Below are the density of states near the Fermi level and work function of 8 films with (10-10) faces that contain gallium. None of these values is measured: each was calculated with PBEsol, using GPAW 26.7.0.

| crystal | crystal structure | film | DOS within 0.2 eV of the Fermi level (states/eV per atom) | work function (eV) |
|---|---|---|---|---|
| Ti2Ga(10-10) | P6_3/mmc | 3.9 Å | 2.1 | 4.020 |
| YGaPt(10-10) | P-62m | 6.3 Å | 0.8 | 3.143 |
| MgTa6Ga2C3(10-10) | – | 8 Å, Mg at the surface | 0.6 | 4.029 |
| Ta6Ga2InC3(10-10) | – | 8 Å, In at the surface | 0.6 | 4.267 |
| GaCdNiSn(10-10) | – | 7 Å, Ga at the surface | 0.4 | 4.129 |
| GaCuAuSn(10-10) | – | 7 Å, Ga at the surface | 0.4 | 4.303 |
| ZnGaAu(10-10) | – | 12 Å, Au at the surface | 0.4 | 4.675 |
| Zn3Ga3AgAu2(10-10) | – | 12 Å, Ag at the surface | 0.3 | 4.569 |

Of the crystals in the table, Ti2Ga(10-10) has the highest density of states near the Fermi level (2.1 states/eV per atom) and Zn3Ga3AgAu2(10-10) the lowest density of states near the Fermi level (0.3 states/eV per atom). The work function and the density of states near the Fermi level broadly move in opposite directions. A crystal with a larger work function will usually have a lower density of states near the Fermi level, though not always. The trend does not hold everywhere. Compare Ti2Ga(10-10) and YGaPt(10-10), with a work function of 4.020 eV and 3.143 eV respectively. Although Ti2Ga(10-10) has the larger work function, its density of states near the Fermi level of 2.1 states/eV per atom is higher than the 0.8 states/eV per atom found for YGaPt(10-10). Of the crystals in the table, 3 contain gold. Their mean density of states near the Fermi level is 0.4 states/eV per atom, whereas that of the rest is 0.9 states/eV per atom. With a work function of 4.020 eV, Ti2Ga(10-10) is very close to MgTa6Ga2C3(10-10) (4.029 eV), but the density of states near the Fermi level differs markedly between the two (2.1 states/eV per atom against 0.6 states/eV per atom).